Below you'll find 13 crystals that contain manganese with their minimum direct gap and maximum atomic spin moment. These are calculated values. The method was PBE, run in VASP 6.6.1. Mean atomic mass needs no calculation here. The formula alone gives it.

| crystal | minimum direct gap (eV) | max. spin moment of an atom (μB) | mean atomic mass (u) |
|---|---|---|---|
| CsMnI3 (P6_3/mmc) | 1.9 | 4.3 | 113.7 |
| Mn2SbCl (P-6m2) | 0.5 | 4.0 | 66.8 |
| MgMn2Se3 (Cmcm) | 0.6 | 4.1 | 61.8 |
| Mn2PBr (R-3m) | 0.9 | 3.8 | 55.2 |
| HfTiMn2O6 (R3) | 1.6 | 4.4 | 43.2 |
| CaLi3MnAs3 (R-3) | 0.4 | 2.2 | 42.6 |
| Mn4HgO8 (C2/m) | 0.3 | 2.7 | 42.2 |
| Mn2SO (R-3m) | 1.1 | 4.2 | 39.5 |
| MnGa2O4 (spinel) | 0.9 | 4.4 | 36.9 |
| MnO (NiAs type) | 0.9 | 4.2 | 35.5 |
| ZrTiMn2O6 (R3) | 1.6 | 4.4 | 34.5 |
| CaMnO3 (I4/mcm) | 0.6 | 2.5 | 28.6 |
| MnSiN2 (Pna2_1) | 1.6 | 4.0 | 27.8 |

Crystals with a larger maximum atomic spin moment mostly have a larger minimum direct gap as well. It is a tendency, not a strict rule. Compare MnGa2O4 with MnSiN2. MnGa2O4 has the larger maximum atomic spin moment of the two, 4.4 μB against 4.0 μB. Its minimum direct gap is still smaller, 0.9 eV against 1.6 eV. CsMnI3 has the largest minimum direct gap in the table, at 1.9 eV. Mn4HgO8 has the smallest, at 0.3 eV.